Listed below are 8 films with (110) faces with their electron affinity and band gap. All values were computed with PBEsol using GPAW. The geometries were taken from a prior relaxation with PBE.

```
crystal       crystal structure                    film  electron affinity (eV)  band gap (eV)
InCuTe2(110)              I-42d                   8.9 Å                    4.10           0.68
In2SbAs(110)                  –  9 Å, As at the surface                    4.22           0.56
GeO2(110)                rutile                  15.9 Å                    6.74           1.02
In2BiSb(110)                  –  9 Å, Bi at the surface                    3.75           0.50
CaV2O6(110)                C2/m                   6.9 Å                    4.67           2.74
MgHfN2(110)               I-42d                   8.6 Å                    2.68           1.32
AgInTe2(110)              I-42d                   7.0 Å                    4.23           1.06
LiCuO(110)               I4/mmm                  12.0 Å                    2.39           1.59
```

CaV2O6(110) has the largest band gap in the table, 2.74 eV. The smallest is that of In2BiSb(110), 0.50 eV. Within this set, the electron affinity gives no useful indication of the band gap.